# Effective electron mass, onset of strong absorption and band gap of crystals that contain oxygen

This table contains calculated values of the effective electron mass, onset of strong absorption and band gap for 7 crystals that contain oxygen. The calculations were made with r2SCAN+rVV10 in VASP 6.6.1. Prior to these calculations, the structures had been relaxed with r2SCAN.

```
crystal            structure  electron mass (mₑ)  onset of absorption above 10 per μm (eV)  band gap (eV)
SnPbO3      cubic perovskite                 0.3                                      3.90           2.10
HfPbO3      cubic perovskite                 0.3                                      3.60           2.88
Bi2TeO6                 Cmce                 0.5                                      3.37           2.00
PbZrO3      cubic perovskite                 0.3                                      3.54           2.76
Sc2AlAg3O6              C2/m                 0.6                                      3.19           2.25
HfSnPb2O6             P4/mmm                 0.3                                      3.92           2.90
ScAl2Ag3O6              C2/m                 0.5                                      3.24           1.96
```

The onset of strong absorption mostly decreases as the effective electron mass increases.